Crystals that contain potassium compared by elastic constant C12 and shear modulus

The table below holds calculated values of elastic constant C12 and shear modulus for 14 crystals that contain potassium. All of them come from MACE-MPA-0 runs in MACE 0.3.16. We cannot tell from such calculations whether each of these crystals can be made, and some exist only on paper.

\begin{tabular}{lrrr}
\hline
crystal & structure & C12 (GPa) & shear modulus (GPa) \\
\hline
K4TeSe & R-3m & 6.7 & 7 \\
Rb2K2Br2O & I4/mmm & 7.5 & 8 \\
KFe2Hg9 & P6/mmm & 35.2 & 8 \\
KBi2 & cubic Laves & 20.7 & 8 \\
K3AuO & Pm-3m & 8.4 & 11 \\
K2Ca2BiAs & P4mm & 9.3 & 12 \\
KBiO2 & R-3m & 45.4 & 34 \\
KHf2AlO6 & Fm-3m & 62.8 & 66 \\
KLaCr2O6 & P4/mmm & 93.1 & 70 \\
KHf2TiO6 & Fm-3m & 75.0 & 77 \\
KLaZr2O6 & P4/mmm & 82.7 & 79 \\
KLaZr2O6 & Fm-3m & 82.5 & 84 \\
K2TaBiO6 & Fm-3m & 46.6 & 86 \\
K2TaSbO6 & P4/mmm & 62.0 & 110 \\
\hline
\end{tabular}

The table shows a tendency for the elastic constant C12 to increase with the shear modulus. K2TaSbO6 breaks the pattern relative to KLaCr2O6. Its shear modulus is higher (110 GPa against 70 GPa), and still its elastic constant C12 is lower (62.0 GPa against 93.1 GPa).